### Calculated energy above the bulk, electron affinity and ionisation energy of sheets that contain selenium

This table covers 9 sheets that contain selenium. The energy above the bulk, electron affinity and ionisation energy shown for each were calculated with PBE+D3(BJ), with Quantum ESPRESSO as the code.

```
crystal               form  energy above the bulk (J/m²)  electron affinity (eV)  ionisation energy (eV)
MgSe3N        single layer                          0.45                    5.33                    5.43
GaInSeS           3 layers                          0.32                    4.70                    5.72
GeSn3Se8          2 layers                          0.41                    5.54                    5.82
ZnBi2Se4      single layer                          0.41                    4.68                    5.54
P2Se3             3 layers                          0.41                    3.72                    5.24
Bi2Sb2Te5Se       2 layers                          0.47                    4.45                    4.87
Bi2Sb4Te3Se6  single layer                          0.41                    4.63                    5.50
BiSb3Te3Se3   single layer                          0.45                    4.68                    5.03
GaSe              3 layers                          0.31                    4.04                    5.28
```

The electron affinity is largest for GeSn3Se8 (5.54 eV) and smallest for P2Se3 (3.72 eV). There is a tendency for a higher ionisation energy to come with a larger electron affinity, with some exceptions. For ZnBi2Se4 against MgSe3N it works the other way: the higher ionisation energy belongs to ZnBi2Se4 (5.54 eV against 5.43 eV), but the electron affinity of ZnBi2Se4 is smaller (4.68 eV against 5.33 eV).